Debye temperature, longitudinal speed of sound and elastic constant C33 across crystals of space group R-3m

For 12 crystals of space group R-3m, Debye temperature, longitudinal speed of sound and elastic constant C33 were calculated with PET-OMat-S using UPET. The results are tabulated below.

| crystal | elastic Debye temperature (K) | longitudinal speed of sound (km/s) | C33 (GPa) |
|---|---|---|---|
| In2TeS | 163 | 3.26 | 54.3 |
| Ge4SnSe3S2 | 284 | 4.27 | 80.4 |
| Ga2AsP | 295 | 4.61 | 105.9 |
| Sc2TeSe | 291 | 4.62 | 112.5 |
| CrFe3 | 418 | 4.71 | 283.4 |
| ZrFe6Ge4 | 384 | 5.18 | 275.7 |
| Ni6Pt | 426 | 5.49 | 365.3 |
| IrRuSi4 | 343 | 5.72 | 255.3 |
| Ta3W2C5 | 501 | 6.12 | 513.2 |
| Mg3AlSi8 | 488 | 6.87 | 106.2 |
| AlCuO2 | 592 | 7.29 | 526.8 |
| Zr5C2N3 | 649 | 7.81 | 394.8 |

The elastic constant C33 and the Debye temperature largely follow each other: a higher elastic constant C33 usually comes with a higher Debye temperature. An exception: the elastic constant C33 of ZrFe6Ge4 is higher than that of Mg3AlSi8 (275.7 GPa against 106.2 GPa), whereas its Debye temperature is lower (384 K against 488 K). AlCuO2 has the highest elastic constant C33 in the table, 526.8 GPa. The lowest elastic constant C33, 54.3 GPa, belongs to In2TeS.